# Summary of formation energy and density of states near the Fermi level for crystals of space group Pm

Below are the formation energy and density of states near the Fermi level of 6 crystals of space group Pm. All values were calculated with rev-vdW-DF2 in VASP.

| crystal | formation energy (eV/atom) | DOS within 0.2 eV of the Fermi level (states/eV per atom) |
|---|---|---|
| TaMoO4 | -2.282 | 0.31 |
| TaMoS4 | -1.112 | 0.45 |
| YVS6 | -1.027 | 0.31 |
| TaMoSe4 | -0.739 | 0.55 |
| ReMoS4 | -0.729 | 0.49 |
| TaMoTe4 | -0.281 | 0.59 |

A higher formation energy tended to go with a higher density of states near the Fermi level. This did not hold for YVS6 and TaMoS4. YVS6 had a higher formation energy (-1.027 eV/atom, against -1.112 eV/atom for TaMoS4), and yet its density of states near the Fermi level was lower: 0.31 states/eV per atom against 0.45 states/eV per atom.